Calculated band gap and mean nearest-neighbour distance of crystals of space group Pmm2

Each row of the table is one of 10 crystals of space group Pmm2. The columns give band gap and mean nearest-neighbour distance, calculated with PBE+D4 and the program CP2K.

| crystal | band gap (eV) | mean nearest-neighbour distance (Å) |
|---|---|---|
| InBSbAs | 0.000 | 2.287 |
| Ga3InAs4 | 0.000 | 2.484 |
| GaInSbAs | 0.000 | 2.596 |
| LaSbBr2N2 | 0.000 | 2.460 |
| In6Sb3AsP2 | 0.000 | 2.692 |
| AlB3As4 | 0.191 | 2.011 |
| AlB3P4 | 0.299 | 1.910 |
| Al2In2AsP3 | 1.287 | 2.431 |
| Al2GaInAsP3 | 1.436 | 2.393 |
| AlB3N4 | 2.558 | 1.499 |

Next we compare the mean nearest-neighbour distance with the band gap. Crystals with a larger mean nearest-neighbour distance mostly have a smaller band gap. An exception to the trend: Al2In2AsP3 has a larger mean nearest-neighbour distance than InBSbAs (2.431 Å against 2.287 Å), but a larger band gap (1.287 eV against 0.000 eV). The mean nearest-neighbour distance hardly separates LaSbBr2N2 from Al2In2AsP3: 2.460 Å against 2.431 Å. The band gap separates them clearly: 0.000 eV against 1.287 eV.